Antimony-doped crystals: distance to the site's neighbours and change in volume per atom

The distance to the site's neighbours and change in volume per atom of 8 antimony-doped crystals were computed with r2SCAN in the unnamed code. The table collects the results.

\begin{tabular}{lrrrr}
\hline
crystal & crystal structure & defect & mean distance to neighbours (Å) & change in volume (\%) \\
\hline
VMoN2 & P-6m2 & Sb-doped, cell of 36 atoms & 2.2577 & 3.5 \\
FeCo & CsCl type & Sb-doped, cell of 32 atoms & 2.5498 & 2.3 \\
UOs2Si2 & I4/mmm & Sb-doped, cell of 40 atoms & 2.5673 & 1.6 \\
Cu & fcc & Sb-doped, cell of 27 atoms & 2.6269 & 3.7 \\
W & bcc & Sb-doped, cell of 32 atoms & 2.8098 & 0.5 \\
LiInSe2 & I4\_1/amd & Sb-doped, cell of 32 atoms & 2.9756 & 1.6 \\
SnPb4TeSe4 & Cm & Sb-doped, cell of 30 atoms & 2.9765 & -0.1 \\
ThBi & Imma & Sb-doped, cell of 32 atoms & 3.4978 & -0.3 \\
\hline
\end{tabular}

In general, a larger distance to the site's neighbours goes with a smaller change in volume per atom, with some exceptions. The tendency does not hold for Sb-doped Cu and Sb-doped FeCo. Although the distance to the site's neighbours of Sb-doped Cu is larger (2.6269 Å against 2.5498 Å), its change in volume per atom is larger (3.7 % against 2.3 %). Although Sb-doped LiInSe2 and Sb-doped SnPb4TeSe4 have similar distances to the site's neighbours, 2.9756 Å and 2.9765 Å, their changes in volume per atom of 1.6 % and -0.1 % are clearly different.